For 12 crystals that contain tin, the density, mean nearest-neighbour distance and minimum direct gap listed here were calculated with rev-vdW-DF2, using CP2K. As for the mean atomic mass, it follows from the formula and involves no calculation.

<table>
<tr><th>crystal</th><th>structure</th><th>density (g/cm³)</th><th>mean atomic mass (u)</th><th>mean nearest-neighbour distance (Å)</th><th>minimum direct gap (eV)</th></tr>
<tr><td>SnO2</td><td>P6_422</td><td>3.626</td><td>50.24</td><td>1.955</td><td>1.769</td></tr>
<tr><td>Ca2SnO4</td><td>Imma</td><td>4.106</td><td>37.55</td><td>2.165</td><td>2.151</td></tr>
<tr><td>CsSnI2Br</td><td>P4/mmm</td><td>4.188</td><td>117.06</td><td>3.290</td><td>0.493</td></tr>
<tr><td>GeSnS2</td><td>R3m</td><td>4.577</td><td>63.86</td><td>2.714</td><td>0.335</td></tr>
<tr><td>ZrSn2Se3S3</td><td>P3m1</td><td>4.967</td><td>73.53</td><td>2.674</td><td>0.708</td></tr>
<tr><td>Sn2Se3S</td><td>P3m1</td><td>5.389</td><td>84.40</td><td>2.737</td><td>0.509</td></tr>
<tr><td>PtSnS4</td><td>P3m1</td><td>5.738</td><td>73.67</td><td>2.514</td><td>1.341</td></tr>
<tr><td>Zn2SnO4</td><td>Imma</td><td>6.136</td><td>44.78</td><td>2.047</td><td>0.669</td></tr>
<tr><td>Zr3SnO8</td><td>Amm2</td><td>6.212</td><td>43.36</td><td>2.063</td><td>2.818</td></tr>
<tr><td>Sn3N4</td><td>I-43d</td><td>6.336</td><td>58.88</td><td>2.090</td><td>0.399</td></tr>
<tr><td>Pt2SnS6</td><td>P-3m1</td><td>6.520</td><td>77.91</td><td>2.477</td><td>1.076</td></tr>
<tr><td>PtSnSe2S2</td><td>P-3m1</td><td>6.616</td><td>89.31</td><td>2.586</td><td>1.012</td></tr>
</table>

With 6.616 g/cm³, PtSnSe2S2 has the highest density in the table, and SnO2 has the lowest, at 3.626 g/cm³. Judging from this table, the mean atomic mass says little about the density. On average, the density is 6.291 g/cm³ for the 3 crystals that contain platinum, against 5.060 g/cm³ for the rest.